Maximum zone-centre phonon frequency without LO shift, minimum optical phonon frequency and volume per atom across crystals of space group R3m

The maximum zone-centre phonon frequency without LO shift, minimum optical phonon frequency and volume per atom below are computed values. We got them with LDA in GPAW, for 12 crystals of space group R3m.

| crystal | max. phonon at Γ, no LO shift (cm⁻¹) | min. optical phonon at Γ (cm⁻¹) | volume per atom (Å³) |
|---|---|---|---|
| Al2CS | 748.78 | 144.8 | 15.0 |
| AlInAsP | 387.25 | 67.4 | 23.4 |
| CdHgSeS | 259.79 | 28.3 | 25.8 |
| Ga2SeS | 346.62 | 63.8 | 22.2 |
| GaInAs2 | 257.21 | 48.3 | 24.7 |
| MgHgSe2 | 279.49 | 31.5 | 26.6 |
| HgZnTe2 | 181.22 | 28.4 | 29.9 |
| Si6GeSn | 479.02 | 81.2 | 21.5 |
| PtPbTeSe | 182.12 | 33.4 | 24.2 |
| ZnHgO2 | 589.03 | 22.2 | 13.5 |
| MgPbTeSe | 205.15 | 66.2 | 26.1 |
| Al2AsP | 422.88 | 86.4 | 21.2 |

- Put the maximum zone-centre phonon frequency without LO shift next to the volume per atom. Mostly, when one goes up, the other goes down.
- The trend isn't perfect. Compare MgHgSe2 with PtPbTeSe. Maximum zone-centre phonon frequency without LO shift: 279.49 cm⁻¹ and 182.12 cm⁻¹. Volume per atom: 26.6 Å³ and 24.2 Å³. So MgHgSe2 has the higher maximum zone-centre phonon frequency without LO shift, but its volume per atom is larger.
- Which crystal has the largest volume per atom? That's HgZnTe2, at 29.9 Å³. The smallest belongs to ZnHgO2, at 13.5 Å³.
- Now group them. Crystals that contain tellurium: 3 of them, mean volume per atom 26.7 Å³. All the others: mean volume per atom 21.5 Å³.